Calculated elastic constant C33 and shear modulus for crystals of three elements

The table lists elastic constant C33 and shear modulus for 11 crystals of three elements, calculated with PBEsol in the unnamed plane-wave code.

```json
[
  {"crystal": "MgGeBi2", "structure": "I-42d", "C33 (GPa)": 43, "shear modulus (GPa)": 11.6},
  {"crystal": "Pb4Te3Se", "structure": "R3m", "C33 (GPa)": 51, "shear modulus (GPa)": 22.4},
  {"crystal": "In2SbP", "structure": "P3m1", "C33 (GPa)": 99, "shear modulus (GPa)": 23.5},
  {"crystal": "Ti2AlCu", "structure": "P4/mmm", "C33 (GPa)": 183, "shear modulus (GPa)": 64.2},
  {"crystal": "Ni3Sn2Sb", "structure": "P6/mmm", "C33 (GPa)": 215, "shear modulus (GPa)": 55.2},
  {"crystal": "Ti2NbAl5", "structure": "P4/mmm", "C33 (GPa)": 219, "shear modulus (GPa)": 82.0},
  {"crystal": "AlCuRh2", "structure": "P4/mmm", "C33 (GPa)": 293, "shear modulus (GPa)": 88.7},
  {"crystal": "ZrRu2Si2", "structure": "I4/mmm", "C33 (GPa)": 314, "shear modulus (GPa)": 84.1},
  {"crystal": "Si4SnC5", "structure": "I-4m2", "C33 (GPa)": 340, "shear modulus (GPa)": 154.4},
  {"crystal": "Ta2AlC", "structure": "R3m", "C33 (GPa)": 346, "shear modulus (GPa)": 130.5},
  {"crystal": "WMo7N8", "structure": "P-6m2", "C33 (GPa)": 811, "shear modulus (GPa)": 237.3}
]
```

Crystals with a higher elastic constant C33 mostly have a higher shear modulus. Compared with Ti2AlCu, Ni3Sn2Sb has the higher elastic constant C33 (215 GPa against 183 GPa), yet its shear modulus of 55.2 GPa is lower than the 64.2 GPa of Ti2AlCu. At 237.3 GPa, the shear modulus of WMo7N8 is the highest shear modulus in the table. At 11.6 GPa, that of MgGeBi2 is the lowest shear modulus.